## Calculated Debye temperature, elastic constant C12 and Poisson's ratio for crystals that contain copper

For 10 crystals that contain copper I calculated the Debye temperature, elastic constant C12 and Poisson's ratio with MACE-MPA-0, using MACE 0.3.16, and collected the results below. No calculation is behind the mean atomic mass. It is read off the formula.

| crystal | elastic Debye temperature (K) | mean atomic mass (u) | C12 (GPa) | Poisson's ratio |
|---|---|---|---|---|
| HfCu (CsCl type) | 255.84 | 121 | 104 | 0.3308 |
| InCu9SnSb (P4mm) | 261.65 | 77 | 88 | 0.3633 |
| Ga3CuAs2Se2 (P-4m2) | 273.35 | 73 | 26 | 0.2942 |
| Cu2Si (P-62m) | 311.66 | 52 | 117 | 0.3800 |
| TiAlCuRh (F-43m) | 352.86 | 60 | 156 | 0.3738 |
| TiAlCu2 (P4mm) | 405.19 | 50 | 106 | 0.3216 |
| Cu2GeSnO6 (R3) | 427.17 | 41 | 154 | 0.3692 |
| Al2Ni2Cu (P3m1) | 432.79 | 47 | 102 | 0.3051 |
| Co2Ni2Cu (R-3m) | 480.11 | 60 | 145 | 0.2981 |
| Al4CuRu (P4/mmm) | 487.74 | 45 | 44 | 0.2698 |

Elastic constant C12 and Poisson's ratio tend to move together here. The crystals with a higher elastic constant C12 mostly show a higher Poisson's ratio. Compare Co2Ni2Cu and InCu9SnSb: Co2Ni2Cu has an elastic constant C12 of 145 GPa and InCu9SnSb one of 88 GPa, so Co2Ni2Cu has the higher elastic constant C12. Its Poisson's ratio is lower, though: 0.2981 for Co2Ni2Cu, 0.3633 for InCu9SnSb.

The same thing happens with Cu2GeSnO6 and Cu2Si. With 154 GPa, Cu2GeSnO6 has the higher elastic constant C12 (against 117 GPa for Cu2Si), but its Poisson's ratio is lower: 0.3692 against 0.3800. The highest Poisson's ratio belongs to Cu2Si (0.3800), the lowest to Al4CuRu (0.2698).